# Minimum optical phonon frequency and Poisson's ratio across a set of crystals of three elements

For 6 crystals of three elements, the table gives the minimum optical phonon frequency and Poisson's ratio obtained from PET-OMAD-S calculations in UPET 0.3.1.

```
crystal,structure,min. optical phonon at Γ (cm⁻¹),Poisson's ratio
SiGe10Sn,Pm,40.20,0.26
Cu2AgSn,Pm,64.96,0.36
MgScAg2,Heusler,84.95,0.33
TaNbSi2,Amm2,114.57,0.35
MgZnCu6,P4/mmm,121.89,0.32
WSnO4,Cmmm,133.64,0.27
```

Of all entries, Cu2AgSn shows the highest Poisson's ratio and SiGe10Sn the lowest, with 0.36 and 0.26 respectively. Across this set, the Poisson's ratio does not follow the minimum optical phonon frequency in any clear way.